# Computed change in volume per atom and distance to the site's neighbours of point defects in crystals that contain gallium

The following values are calculated, not measured: change in volume per atom and distance to the site's neighbours for 17 point defects in crystals that contain gallium, obtained with LDA in VASP 6.6.1.

```
crystal	crystal structure	defect	change in volume (%)	mean distance to neighbours (Å)
MgScGaO4	R3m	Ti-doped, cell of 28 atoms	1.120	1.93
Ga2InAsP2	P3m1	N-doped, cell of 24 atoms	-4.073	2.07
Ga2PN	P-4m2	O-doped, cell of 32 atoms	0.680	2.13
Al2Ga2PN3	Pm	O-doped, cell of 32 atoms	1.350	2.14
Ga3AlN4	P3m1	Si-doped, cell of 32 atoms	5.322	2.22
Ga6As5P	P3m1	Be-doped, cell of 36 atoms	-1.667	2.23
GaInN2	P3m1	P-doped, cell of 36 atoms	3.137	2.33
Al2Ga2AsN3	Cm	25% Pb	5.253	2.35
ThGa2	I4_1/amd	25% In, +1.6% biaxial strain in the (001) plane	3.989	2.53
GaAs	Pa-3	Sn-doped, cell of 32 atoms	1.156	2.59
AlGaIn4As6	P3m1	Sn-doped, cell of 36 atoms	0.816	2.62
AlGaInAs3	Pmm2	Sn-doped, cell of 24 atoms	3.173	2.63
GaIn7As8	Pm	7.14% Sn	1.088	2.63
GaInSb2	P3m1	25% Si	0.377	2.66
GaInAg2Te4	I-4	Cd-doped, cell of 32 atoms	0.699	2.76
Ga2InSb3	I-4m2	Sn-doped, cell of 30 atoms	1.045	2.81
BaMg14Ga	Amm2	1.79% Sn	-0.097	3.19
```

The change in volume per atom does not follow the distance to the site's neighbours in any recognisable pattern here.